Calculated volume per atom, longitudinal speed of sound and Poisson's ratio for crystals that contain magnesium

The table lists volume per atom, longitudinal speed of sound and Poisson's ratio for 15 crystals that contain magnesium. All values were calculated at the SevenNet-0+D3(BJ) level with SevenNet.

```
crystal	volume per atom (Å³)	longitudinal speed of sound (km/s)	Poisson's ratio
MgCdGe2As4 (I-4)	24.9	3.9	0.392
NaMgHI2 (P2/m)	24.4	3.4	0.314
Rb2BaMgP2O8 (P-3m1)	14.1	5.2	0.297
MgZnCdO3 (Cm)	13.4	5.5	0.379
MgHf2O5 (Cmcm)	13.3	5.6	0.320
Mg4Zr2SiSnN8 (P1)	13.2	6.9	0.327
Mg4Hf2SiSnN8 (P1)	13.0	6.2	0.324
MgZrTiO5 (Cmc2_1)	12.6	7.5	0.332
MgZnGeO4 (Cm)	12.0	5.5	0.371
MgZnSn2O6 (R3)	11.6	6.1	0.337
MgZnSiO4 (Cm)	11.2	6.3	0.360
Mg2GeSnO6 (R3)	10.7	7.0	0.292
Mg4ZnCdO6 (P2/m)	10.1	7.0	0.294
Mg2SiSnO6 (R3)	10.1	7.6	0.282
MgZnSi2O6 (R3)	9.0	8.2	0.269
```

Among the crystals listed, volume per atom is largest for MgCdGe2As4 and smallest for MgZnSi2O6, with 24.9 Å³ and 9.0 Å³ respectively. A larger volume per atom mostly goes with a lower longitudinal speed of sound. One exception: volume per atom is 13.2 Å³ for Mg4Zr2SiSnN8 and 12.0 Å³ for MgZnGeO4, while longitudinal speed of sound is 6.9 km/s for Mg4Zr2SiSnN8 and 5.5 km/s for MgZnGeO4, so the longitudinal speed of sound of Mg4Zr2SiSnN8 is higher despite its larger volume per atom. The tendency also fails for MgZrTiO5 relative to MgZnSiO4. With volume per atom values of 12.6 Å³ and 11.2 Å³, MgZrTiO5 has the larger volume per atom, whereas its longitudinal speed of sound of 7.5 km/s is higher than the value of 6.3 km/s for MgZnSiO4.